## Computed volume per atom and density of states near the Fermi level of crystals that contain tellurium

We calculated volume per atom and density of states near the Fermi level for 10 crystals that contain tellurium. The method was vdW-DF3-opt1, and the program was Quantum ESPRESSO. Unlike the other columns, the mean atomic mass follows from the formula and was not calculated.

```
crystal    structure  volume per atom (Å³)  DOS within 0.2 eV of the Fermi level (states/eV per atom)  mean atomic mass (u)
Sc2GeTe         R-3m                22.565                                                       0.18                  72.5
In2Ge2Te5      P-3m1                28.791                                                       0.27                 112.5
Cu3SbTe4       I-42m                27.694                                                       0.40                 102.8
PdTe       NiAs type                21.368                                                       0.49                 117.0
Cd2TeSe       P4/nmm                24.978                                                       0.36                 107.8
TiTe2      CdI2 type                26.113                                                       0.48                 101.0
PtTe       NiAs type                21.929                                                       0.57                 161.3
CdSn4Te5          I4                30.895                                                       0.10                 122.5
Ge2Sb2Te5      P-3m1                29.719                                                       0.11                 114.1
TiTe2       P6_3/mmc                27.050                                                       0.48                 101.0
```

The highest density of states near the Fermi level belongs to PtTe. The lowest belongs to CdSn4Te5. As a tendency, a larger volume per atom goes with a lower density of states near the Fermi level. The tendency does not hold for Cu3SbTe4 and Sc2GeTe. Cu3SbTe4 has a larger volume per atom (27.694 Å³ vs. 22.565 Å³). Its density of states near the Fermi level is nonetheless higher (0.40 states/eV per atom vs. 0.18 states/eV per atom). For the 3 crystals that contain germanium, the mean density of states near the Fermi level is 0.19 states/eV per atom. For the rest it is 0.41 states/eV per atom.